## Elemental crystals: calculated mean nearest-neighbour distance and density

This table gives mean nearest-neighbour distance and density for 14 elemental crystals. The values are not measured. They were calculated with PET-OMat-S, using UPET.

| crystal | structure | mean nearest-neighbour distance (Å) | density (g/cm³) |
|---|---|---|---|
| Mn | I-43m | 2.282 | 8.180 |
| Co | bcc | 2.427 | 8.890 |
| Ge | C2/m | 2.480 | 4.825 |
| Ge | diamond | 2.498 | 5.027 |
| Mo | P6/mmm | 2.573 | 9.928 |
| Mo | I4/mmm | 2.641 | 9.868 |
| Ru | R-3m | 2.647 | 12.160 |
| Mo | hcp | 2.761 | 9.920 |
| Sn | Ia-3 | 2.896 | 5.990 |
| Li | bcc | 2.969 | 0.572 |
| Li | Cmcm | 3.040 | 0.573 |
| Te | Pmma | 3.047 | 6.221 |
| Hf | bcc | 3.067 | 13.340 |
| In | I4_1/amd | 3.117 | 6.672 |

The mean nearest-neighbour distance does not follow the density in any clear way for these crystals.